### Table: Debye temperature, maximum zone-centre phonon frequency without LO shift and basal-plane Drude plasma energy of crystals of three elements

The following 18 crystals of three elements were calculated with PBEsol in VASP 6.6.1. The table gives their Debye temperature, maximum zone-centre phonon frequency without LO shift and basal-plane Drude plasma energy.

| crystal | elastic Debye temperature (K) | max. phonon at Γ, no LO shift (cm⁻¹) | basal-plane Drude plasma energy (eV) |
|---|---|---|---|
| GaCuAg (P3m1) | 241 | 207 | 8.582 |
| InCu2Ag (P-3m1) | 227 | 214 | 8.259 |
| NbWMo2 (P4/mmm) | 414 | 274 | 7.814 |
| AgAuSn2 (P-3m1) | 175 | 175 | 7.697 |
| InAu2Pd (I-4m2) | 178 | 160 | 6.666 |
| Nb3AlCu2 (P4/mmm) | 397 | 317 | 6.239 |
| Cu2AgRh (P4/mmm) | 287 | 245 | 5.867 |
| AlCo2Ir (P4/mmm) | 468 | 313 | 5.738 |
| Hf2TaC3 (I4/mmm) | 582 | 661 | 5.521 |
| SrAgO2 (P4/mmm) | 389 | 565 | 5.511 |
| VWC2 (P-3m1) | 692 | 703 | 5.026 |
| CoRuSi2 (P4/mmm) | 503 | 469 | 4.920 |
| Al4CuW (I4/mmm) | 459 | 414 | 4.207 |
| TiCrN (P3m1) | 716 | 642 | 3.877 |
| NbGaN2 (P3m1) | 447 | 599 | 3.580 |
| LaIr2Si2 (I4/mmm) | 398 | 415 | 3.339 |
| BaRu2As2 (I4/mmm) | 290 | 283 | 3.197 |
| TiTaN (P3m1) | 499 | 579 | 2.927 |

- The maximum zone-centre phonon frequency without LO shift mostly decreases as the basal-plane Drude plasma energy increases, with some exceptions.
- Hf2TaC3 is an exception to this: its basal-plane Drude plasma energy is higher than that of BaRu2As2 (5.521 eV against 3.197 eV), yet its maximum zone-centre phonon frequency without LO shift is higher (661 cm⁻¹ against 283 cm⁻¹).
- Crystals that contain nitrogen, 3 in total, average 3.461 eV in basal-plane Drude plasma energy, compared with 5.906 eV for the remaining ones.